Crystals of three elements: calculated minimum direct gap and volume per atom

Here you find 10 crystals of three elements with their minimum direct gap and volume per atom, each calculated with r2SCAN in VASP.

| crystal | structure | minimum direct gap (eV) | volume per atom (Å³) |
|---|---|---|---|
| ScAgO2 | R-3m | 3.2 | 13.9 |
| La4SiO8 | C2/m | 3.2 | 16.4 |
| KAgI2 | P-3m1 | 2.9 | 35.5 |
| PbHCl | P4/nmm | 2.7 | 19.3 |
| Ga3AlN4 | C2/m | 2.3 | 9.1 |
| MgZnSe2 | R3m | 2.2 | 24.4 |
| NaTlO | P6_3mc | 2.0 | 20.0 |
| CrW3O12 | Cm | 1.4 | 13.7 |
| MgHgS2 | R3m | 1.1 | 24.3 |
| YScN2 | I4_1/amd | 0.5 | 13.1 |

The minimum direct gap and the volume per atom show no clear relation in this table.